Results on density of states near the Fermi level, maximum shift of a host atom and outward shift of the neighbours for point defects in crystals that contain selenium

Calculations with PBE+D3(BJ) in GPAW 26.7.0 have now been completed for 9 point defects in crystals that contain selenium, and the table presents the resulting density of states near the Fermi level, maximum shift of a host atom and outward shift of the neighbours.

| crystal | crystal structure | defect | DOS within 0.4 eV of the Fermi level (states/eV per atom) | max. shift of a host atom (Å) | mean outward shift of neighbours (Å) |
|---|---|---|---|---|---|
| VSe2 | CdI2 type | V vacancy, cell of 23 atoms | 0.65 | 0.09 | -0.08 |
| ZrTeSe | P3m1 | Zr vacancy, cell of 26 atoms | 0.38 | 0.09 | -0.06 |
| Ta3NbSe8 | P-6m2 | Ta vacancy (site 2 of 2), cell of 35 atoms | 0.55 | 0.09 | -0.05 |
| TaMoSe2S2 | P-6m2 | Se vacancy, cell of 23 atoms | 0.44 | 0.05 | -0.05 |
| NbWSe4 | Pmmn | Nb vacancy, cell of 23 atoms | 0.57 | 0.06 | 0.00 |
| TaWSe2S2 | P-6m2 | Ta-on-W antisite, cell of 24 atoms | 0.46 | 0.03 | 0.03 |
| GeSeS | P3m1 | Se vacancy (site 1 of 2), cell of 23 atoms | 0.24 | 0.09 | 0.09 |
| NbWSe2S2 | P3m1 | Se vacancy (next to 3 Nb), cell of 23 atoms | 0.26 | 0.30 | 0.13 |
| TiSnSe4 | P2/m | Sn-on-Se antisite (next to 2 Sn and 1 Ti), cell of 24 atoms | 0.32 | 0.50 | 0.15 |

Where the density of states near the Fermi level is higher, the outward shift of the neighbours is usually smaller. The Nb vacancy in NbWSe4 and the Zr vacancy in ZrTeSe form an exception: the higher density of states near the Fermi level belongs to the Nb vacancy in NbWSe4 (0.57 states/eV per atom, compared with 0.38 states/eV per atom), whereas its outward shift of the neighbours (0.00 Å) is larger than that of the Zr vacancy in ZrTeSe (-0.06 Å). The values of density of states near the Fermi level are bounded by those of the V vacancy in VSe2 and the Se vacancy in GeSeS, at 0.65 states/eV per atom and 0.24 states/eV per atom respectively. A distinction can be drawn between the 4 crystals that contain sulfur, with a mean density of states near the Fermi level of 0.35 states/eV per atom, and the rest, with 0.49 states/eV per atom.